## Minimum direct gaps of crystals of space group Cm

This file covers 11 crystals of space group Cm. Their minimum direct gaps are results of calculations with PBE+D3 in VASP, not measured values. The crystal structures were relaxed beforehand with PBE. Mean atomic masses are included for reference. They follow from the formula of each crystal.

```json
[
  {"crystal": "AlGa2InS6", "mean atomic mass (u)": 47, "minimum direct gap (eV)": 1.12},
  {"crystal": "RbAgAu6S4", "mean atomic mass (u)": 125, "minimum direct gap (eV)": 0.97},
  {"crystal": "Bi3SbPClO4", "mean atomic mass (u)": 88, "minimum direct gap (eV)": 1.02},
  {"crystal": "Al3InSb2P2", "mean atomic mass (u)": 63, "minimum direct gap (eV)": 0.93},
  {"crystal": "MgGe2PbN4", "mean atomic mass (u)": 54, "minimum direct gap (eV)": 1.41},
  {"crystal": "AlGa2InO6", "mean atomic mass (u)": 38, "minimum direct gap (eV)": 2.19},
  {"crystal": "AlGa2InSe6", "mean atomic mass (u)": 76, "minimum direct gap (eV)": 0.46},
  {"crystal": "AlGaIn2S6", "mean atomic mass (u)": 52, "minimum direct gap (eV)": 1.34},
  {"crystal": "SiGeN2O", "mean atomic mass (u)": 29, "minimum direct gap (eV)": 3.72},
  {"crystal": "AlGaIn2O6", "mean atomic mass (u)": 42, "minimum direct gap (eV)": 1.48},
  {"crystal": "AlGaIn2Se6", "mean atomic mass (u)": 80, "minimum direct gap (eV)": 0.85}
]
```

In general, a higher mean atomic mass is accompanied by a smaller minimum direct gap, with some exceptions. The tendency does not hold for RbAgAu6S4 and AlGa2InSe6. Although the mean atomic mass of RbAgAu6S4 is higher (125 u compared with 76 u), its minimum direct gap, 0.97 eV, is larger than that of AlGa2InSe6, 0.46 eV. The minimum direct gap ranges from 0.46 eV for AlGa2InSe6 to 3.72 eV for SiGeN2O. The series AlGa2InO6 2.19 eV, AlGa2InS6 1.12 eV, AlGa2InSe6 0.46 eV shows the minimum direct gap decreasing with each substitution further down the group. Averaged over the 4 crystals that contain oxygen, the minimum direct gap is 2.10 eV, while the remaining crystals average 1.01 eV.